# Computed Debye temperature and elastic constant C12 for crystals of space group P3_121

Listed here are the Debye temperature and elastic constant C12 of 9 crystals of space group P3_121. Each value was computed with PBEsol in VASP.

<table>
<tr><th>crystal</th><th>elastic Debye temperature (K)</th><th>C12 (GPa)</th></tr>
<tr><td>BeF2</td><td>441</td><td>6</td></tr>
<tr><td>Se</td><td>217</td><td>10</td></tr>
<tr><td>InPO4</td><td>216</td><td>13</td></tr>
<tr><td>BeCl2</td><td>311</td><td>13</td></tr>
<tr><td>Te</td><td>196</td><td>13</td></tr>
<tr><td>HgTe</td><td>137</td><td>16</td></tr>
<tr><td>BeH2</td><td>933</td><td>20</td></tr>
<tr><td>B2S3</td><td>410</td><td>20</td></tr>
<tr><td>TiO2</td><td>299</td><td>20</td></tr>
</table>

The elastic constant C12 and the Debye temperature show no clear relation here.